### Calculated values of Fermi velocity, density and volume per atom across crystals that contain zinc

Using PBEsol as implemented in VASP 6.6.1, we computed the Fermi velocity, density and volume per atom of 9 crystals that contain zinc. The table below summarizes these values.

```
crystal,structure,mean Fermi velocity (×10⁵ m/s),density (g/cm³),volume per atom (Å³)
HfZn2Ge,P4/mmm,7.2,10.0,15.805
ZnSnBi2,R3m,6.2,7.4,33.767
ZnAg2Ge,F-43m,8.2,8.8,16.665
ZnCoTe2,R3m,3.5,6.3,25.025
VZnNi,Imm2,2.3,8.1,12.014
CeZn2,P6/mmm,1.8,7.8,19.102
NbZn,P4/mmm,6.1,8.5,15.505
ZnCuPt2,Heusler,9.7,15.9,13.522
LaZnGa,P-6m2,3.2,6.8,22.334
```

There is a broad tendency for the volume per atom to be smaller in crystals whose density is higher. The trend does not hold for HfZn2Ge and VZnNi. Although the density of HfZn2Ge, 10.0 g/cm³, is higher than that of VZnNi, 8.1 g/cm³, its volume per atom is larger, at 15.805 Å³ against 12.014 Å³.

Although HfZn2Ge has the larger volume per atom, it is the denser of the two, because its atoms are heavier on average, at 95 u against 58 u for VZnNi. The density ranges from 6.3 g/cm³ for ZnCoTe2 up to 15.9 g/cm³ for ZnCuPt2.